**Crystals that contain barium: densities of states near the Fermi level**

The densities of states near the Fermi level in this table come from SCAN calculations in VASP and cover 16 crystals that contain barium. The crystal structures were relaxed with PBEsol before these calculations. The mean atomic mass column comes from the chemical formula alone.

| crystal | DOS within 0.2 eV of the Fermi level (states/eV per atom) | mean atomic mass (u) |
|---|---|---|
| BaNbFe2O6 (R3) | 0.661 | 43.79 |
| BaVO3 (cubic perovskite) | 0.300 | 47.25 |
| BaMgPCl (P4/nmm) | 0.070 | 57.01 |
| BaMn2P2 (I4/mmm) | 0.526 | 61.83 |
| BaNb2PbO6 (P4mm) | 0.293 | 62.63 |
| BaMn2As2 (I4/mmm) | 0.506 | 79.41 |
| BaPd2SeC (P4mm) | 0.330 | 88.23 |
| BaCuSnSe4 (I4mm) | 0.588 | 90.78 |
| BaBiS2Br (I4mm) | 0.213 | 98.07 |
| BaMn2Sb2 (I4/mmm) | 0.696 | 98.15 |
| BaAg2As2 (I4/mmm) | 0.364 | 100.58 |
| BaCaAu2Si2 (Pmm2) | 0.550 | 104.59 |
| Ba2Sn2Te3Se3 (Cm) | 0.163 | 113.18 |
| BaBiSe2Br (I4mm) | 0.256 | 116.83 |
| BaMn2Bi2 (I4/mmm) | 0.730 | 133.03 |
| BaHgAs (P6_3/mmc) | 0.496 | 137.61 |

Knowing the mean atomic mass of a crystal here tells you little about its density of states near the Fermi level. The highest density of states near the Fermi level in the table belongs to BaMn2Bi2 (0.730 states/eV per atom), the lowest to BaMgPCl (0.070 states/eV per atom). Calculations of this kind don't show whether all of these crystals can be made. Some of them exist only on paper.